# Table of maximum gap near the Fermi level and defect formation energy: point defects in crystals that contain phosphorus

The maximum gap near the Fermi level and defect formation energy below were calculated for 6 point defects in crystals that contain phosphorus with r2SCAN, using VASP.

| crystal | crystal structure | defect | max. gap near the Fermi level (eV) | defect formation energy (eV) |
|---|---|---|---|---|
| GaP | zinc blende | P interstitial, cell of 33 atoms | 1.05 | 5.5 |
| GaIn2P3 | Imm2 | Ga-on-P antisite (next to 2 Ga and 2 In), cell of 30 atoms | 0.92 | 2.5 |
| InP | zinc blende | Cu interstitial, cell of 33 atoms | 0.88 | 2.0 |
| ZnGeP2 | P-4m2 | Zn-on-Ge antisite, cell of 32 atoms | 0.43 | 0.8 |
| In7As6P | R3 | In vacancy (site 1 of 3), cell of 27 atoms | 0.39 | 4.2 |
| In6As5P | Cm | In vacancy (site 3 of 6), cell of 35 atoms | 0.28 | 3.9 |

Of all entries, the P interstitial in GaP has the highest defect formation energy (5.5 eV) and the Zn-on-Ge antisite in ZnGeP2 the lowest (0.8 eV). In this table, maximum gap near the Fermi level and defect formation energy show no clear relation. Defect energies are for neutral defects, with atoms exchanged with the pure elements.